Below, band gap and mean nearest-neighbour distance for 10 films with (11-20) faces that contain phosphorus. All of it was calculated in GPAW at the PBE level.

| crystal | crystal structure | film | band gap (eV) | mean nearest-neighbour distance (Å) |
|---|---|---|---|---|
| Rb6AsP(11-20) | P-6m2 | 9.2 Å | 0.0 | 3.45 |
| Ti2PBr(11-20) | P-6m2 | 5.1 Å | 0.0 | 2.47 |
| BaAl2P2(11-20) | P6_3/mmc | 6.0 Å | 0.0 | 2.51 |
| Nb2BP(11-20) | P6_3/mmc | 8.4 Å | 0.0 | 2.29 |
| BeGeAsP(11-20) | R3m | 5.7 Å | 0.0 | 2.24 |
| K4BeAsP(11-20) | R3m | 5.7 Å | 0.5 | 2.63 |
| InBP2(11-20) | P3m1 | 7.3 Å | 0.6 | 2.10 |
| ZnGeAsP(11-20) | R3m | 4.0 Å | 1.2 | 2.34 |
| Al2GaP3(11-20) | P3m1 | 7.7 Å | 1.4 | 2.36 |
| AlGa2AsP2(11-20) | P3m1 | 3.9 Å | 1.9 | 2.35 |

For the 3 crystals that contain aluminium, the mean band gap comes to 1.1 eV. The others average 0.3 eV. Sorting by band gap does not put the mean nearest-neighbour distance in any recognisable order.